Calculations with r2SCAN+rVV10 in VASP supply the electron affinity, minimum direct gap and ionisation energy of 12 films that contain silicon, which the following table sets side by side. The structures come from an earlier relaxation with PBE.

| crystal | crystal structure | film | electron affinity (eV) | minimum direct gap (eV) | ionisation energy (eV) |
|---|---|---|---|---|---|
| Si3Pb2C5(100) | C2 | 15.0 Å | 3.12 | 1.13 | 4.17 |
| SiGe5(11-20) | P3m1 | 8.1 Å, H-capped | 3.37 | 1.47 | 4.68 |
| TiSi3C4(11-20) | P3m1 | 7.8 Å | 3.89 | 0.99 | 4.88 |
| SiGe3(10-10) | P6_3mc | 3.5 Å, H-capped | 3.19 | 1.91 | 5.09 |
| SiC(10-10) | wurtzite | 10.7 Å, H-capped | 2.04 | 3.42 | 5.16 |
| Si15Sb2N18(0001) | – | 7 Å, Sb at the surface | 3.74 | 1.77 | 5.44 |
| MgSiO3(10-11) | R-3 | 7.9 Å | 2.13 | 3.71 | 5.83 |
| MgSiP2(010) | Pna2_1 | 12.1 Å | 3.96 | 2.02 | 5.88 |
| Si3N4(0001) | – | 7 Å, N at the surface | 3.76 | 2.25 | 6.01 |
| Si2SeO3(001) | – | 7 Å, Se at the surface | 3.95 | 2.85 | 6.75 |
| SnSiO4(010) | Cmmm | 13.0 Å | 5.80 | 1.92 | 7.63 |
| SiO2(0001) | P3_221 | 9.2 Å | 4.72 | 4.08 | 8.76 |

Between SiC(10-10), at 2.04 eV, and SnSiO4(010), at 5.80 eV, lie the electron affinities of all the other crystals. Where the ionisation energy is higher, the electron affinity tends to be larger too. Compare MgSiO3(10-11) with TiSi3C4(11-20). The ionisation energy is higher for MgSiO3(10-11), 5.83 eV against 4.88 eV, and still the electron affinity of MgSiO3(10-11) is smaller: 2.13 eV against 3.89 eV. The ionisation energy barely separates MgSiO3(10-11) (5.83 eV) from MgSiP2(010) (5.88 eV). The electron affinity does, with 2.13 eV against 3.96 eV.